### Calculation of mean nearest-neighbour distance, electron affinity and ionisation energy for films with (110) faces

This table contains 6 films with (110) faces. Their mean nearest-neighbour distance, electron affinity and ionisation energy were computed in SIESTA 5.4.2 with PW91.

```
crystal       crystal structure                     film  mean nearest-neighbour distance (Å)  electron affinity (eV)  ionisation energy (eV)
ZrSiO4(110)               F-43m                    8.8 Å                               1.6911                   4.783                   5.845
LaVN2F2(110)               Imma                   10.7 Å                               1.8929                   3.862                   5.273
ZnCdO2(110)              P4/mmm                    4.5 Å                               2.1630                   4.529                   4.575
In2BiP(110)                   –   10 Å, P at the surface                               2.7246                   4.547                   4.658
In2BiAs(110)                  –  10 Å, As at the surface                               2.7922                   4.343                   4.544
InBi(110)                     –  10 Å, Bi at the surface                               2.9609                   3.796                   4.008
```

Where the mean nearest-neighbour distance is larger, the ionisation energy is mostly lower. Against the trend, a larger mean nearest-neighbour distance is found for In2BiP(110) than for ZnCdO2(110) (2.7246 Å and 2.1630 Å), whereas the ionisation energy of In2BiP(110) is higher: 4.658 eV, compared with 4.575 eV.